Table 1 gives calculated values of band gaps for 11 crystals that contain silicon. The calculations used HSE06@PBE and were run in GPAW. The geometries used here come from an earlier relaxation with r2SCAN. The mean atomic mass is included for reference. It is obtained from the formula rather than computed.

| crystal | band gap (eV) | mean atomic mass (u) |
|---|---|---|
| SiO2 (R32) | 7.50 | 20.0 |
| NaAlSi2O6 (C2/c) | 7.44 | 20.2 |
| Na2MgSiO4 (Pc) | 5.65 | 20.3 |
| SiGeO4 (P2_1/c) | 5.10 | 27.5 |
| Hf2SiGeO8 (Cmm2) | 4.69 | 48.8 |
| Zr2HfSiO8 (Immm) | 4.39 | 43.1 |
| Rb4SiO4 (P-1) | 4.29 | 48.2 |
| HfSi3O8 (P2/m) | 3.74 | 32.6 |
| SiBi12O20 (I23) | 3.66 | 86.5 |
| HfSi2GeO8 (Pmmm) | 3.66 | 36.3 |
| K3AuSi3Ge (Pmn2_1) | 1.26 | 58.9 |

Crystals with a higher mean atomic mass tend to have a smaller band gap. The trend does not hold for Hf2SiGeO8 relative to HfSi3O8. The mean atomic mass is higher for Hf2SiGeO8 (48.8 u) than for HfSi3O8 (32.6 u). The band gap of Hf2SiGeO8 (4.69 eV) is nonetheless larger than that of HfSi3O8 (3.74 eV).